Using VASP with PBE, we calculated the Debye temperature, Poisson's ratio, elastic constant C13 and lattice parameter a of 6 crystals of space group P4_2/mmc. The table summarises these values.

```json
[
  {"crystal": "SrHgN", "elastic Debye temperature (K)": 195.7, "Poisson's ratio": 0.320, "C13 (GPa)": 18.65, "a (Å)": 4.350},
  {"crystal": "SrInN", "elastic Debye temperature (K)": 281.2, "Poisson's ratio": 0.248, "C13 (GPa)": 20.65, "a (Å)": 4.346},
  {"crystal": "SrAgN", "elastic Debye temperature (K)": 297.1, "Poisson's ratio": 0.285, "C13 (GPa)": 32.11, "a (Å)": 4.100},
  {"crystal": "SrLiN", "elastic Debye temperature (K)": 369.4, "Poisson's ratio": 0.279, "C13 (GPa)": 29.40, "a (Å)": 3.931},
  {"crystal": "PdS", "elastic Debye temperature (K)": 236.3, "Poisson's ratio": 0.401, "C13 (GPa)": 92.90, "a (Å)": 3.540},
  {"crystal": "PdO", "elastic Debye temperature (K)": 303.5, "Poisson's ratio": 0.396, "C13 (GPa)": 141.61, "a (Å)": 3.090}
]
```

Crystals with a larger lattice parameter a mostly have a lower elastic constant C13, although this is a tendency rather than a strict rule. Not every pair follows this. Although SrAgN has a larger lattice parameter a than SrLiN (4.100 Å against 3.931 Å), its elastic constant C13 is higher (32.11 GPa against 29.40 GPa). For the elastic constant C13, the two extremes are PdO, at 141.61 GPa, and SrHgN, at 18.65 GPa.